**Reading a table of crystals that contain titanium: density of states near the Fermi level and density**

The table below lists the density of states near the Fermi level and density of 15 crystals that contain titanium, all calculated with BLYP in VASP.

```
crystal       structure  DOS within 0.2 eV of the Fermi level (states/eV per atom)  density (g/cm³)
Zr2TiSi2         P4/mbm                                                      1.061              5.2
TiTaSi            P-62m                                                      0.899              8.7
TiNbSi            P-62m                                                      0.897              5.6
Ti3Zn2W          P4/mmm                                                      0.897              7.7
ZrTiSi            P-62m                                                      0.809              5.1
HfTiSi            P-62m                                                      0.657              7.9
Ti3TaSi2Ge2        Pmmm                                                      0.619              6.5
Ti2CN               R3m                                                      0.473              3.9
HfTi2N             Cmmm                                                      0.465              7.8
Sr2Ti2Sb2OF2     I4/mmm                                                      0.458              5.0
Sr2Ti2P2OF2      I4/mmm                                                      0.455              4.0
Sr2Ti2As2OF2     I4/mmm                                                      0.454              4.6
TiMoCN              R3m                                                      0.428              6.7
TiNb2Si2         P4/mbm                                                      0.324              5.9
TiTa2Si2         P4/mbm                                                      0.316              9.6
```

The highest density of states near the Fermi level in the table belongs to Zr2TiSi2, at 1.061 states/eV per atom, and the lowest to TiTa2Si2, at 0.316 states/eV per atom. In this table there is no clear relation between the density and the density of states near the Fermi level.

BLYP usually gives volumes slightly larger than measured, and so densities slightly too low.